# Minimum direct gap and surface energy for films that contain lithium

For this exercise, 13 films that contain lithium were calculated with PBE in Quantum ESPRESSO 7.5, and the table gives their minimum direct gap and surface energy.

| crystal | crystal structure | film | minimum direct gap (eV) | surface energy (J/m²) |
|---|---|---|---|---|
| Li2CO3(001) | C2/c | 8.7 Å | 5.1 | 0.2 |
| LiZnP(110) | half-Heusler | 6.1 Å | 1.3 | 0.6 |
| Li2SO4(100) | P2_1/c | 8.1 Å | 5.8 | 0.3 |
| LiNbS3(11-20) | R3c | 9.5 Å | 1.3 | 0.2 |
| Li3Bi(0001) | P6_3/mmc | 12.8 Å | 0.9 | 0.3 |
| Na2LiF3(10-10) | P-3m1 | 5.5 Å | 5.8 | 0.5 |
| Li2CdSiGe2(11-20) | R3m | 4.3 Å | 0.5 | 0.4 |
| Li2O(311) | antifluorite | 12.6 Å | 2.9 | 1.4 |
| LiInTe2(110) | I-42d | 13.8 Å | 1.6 | 0.3 |
| Li3As(11-20) | P6/mmm | 9.0 Å | 1.3 | 0.5 |
| LiGaO2(110) | P4/mmm | 8.5 Å | 1.1 | 0.2 |
| Li2HIO(001) | Pnma | 6.6 Å | 3.9 | 0.2 |
| Na2LiCo3O6(100) | C2/m | 12.6 Å | 0.7 | 0.7 |

For this set, the surface energy and the minimum direct gap appear to be unrelated.